# Point defects in crystals that contain nickel: calculated change in volume per atom and distance to the site's neighbours

For this exercise we take 13 point defects in crystals that contain nickel and tabulate their change in volume per atom and distance to the site's neighbours, values that were calculated with PET-OMat-S using UPET.

\begin{tabular}{lrrrr}
\hline
crystal & crystal structure & defect & change in volume (\%) & mean distance to neighbours (Å) \\
\hline
FeNiP & P-62m & 11.1\% As & 1.7 & 2.3556 \\
Ni2Cu3 & R-3m & 25\% Pt & 6.3 & 2.6452 \\
Ni3IrSi4 & Pm & 12.5\% Al & 0.7 & 2.5388 \\
Fe6Co2Ni3Pt & Amm2 & 8.33\% Ru & 0.8 & 2.5814 \\
NiRuSi2 & P2\_1 & Zn-doped, cell of 32 atoms & 0.7 & 2.6693 \\
Hf5Co4Ni & P4/mmm & 10\% Sc & -0.2 & 2.7468 \\
FeNi3 & Cu3Au type & 25\% Zn & 0.6 & 2.5232 \\
Al3Ni & P-6m2 & 25\% Cu & 1.1 & 2.5247 \\
Ni3PtSi4 & R3 & 6.25\% Al & 0.2 & 2.6801 \\
NiS & NiAs type & 5.56\% Au & 2.6 & 2.5891 \\
ScNi2 & cubic Laves & Co-doped, cell of 24 atoms & -0.1 & 2.4282 \\
Ni & fcc & Sc-doped, cell of 27 atoms & 2.4 & 2.5381 \\
MnFeNi6 & P4/mmm & 16.7\% Li, −2\% biaxial strain in the (001) plane & -0.3 & 2.4917 \\
\hline
\end{tabular}

No clear connection between the change in volume per atom and the distance to the site's neighbours can be read from these values. Of all the crystals in the table, Ni2Cu3 with 25% Pt has the largest change in volume per atom, 6.3 %, and MnFeNi6 with 16.7% Li the smallest, -0.3 %.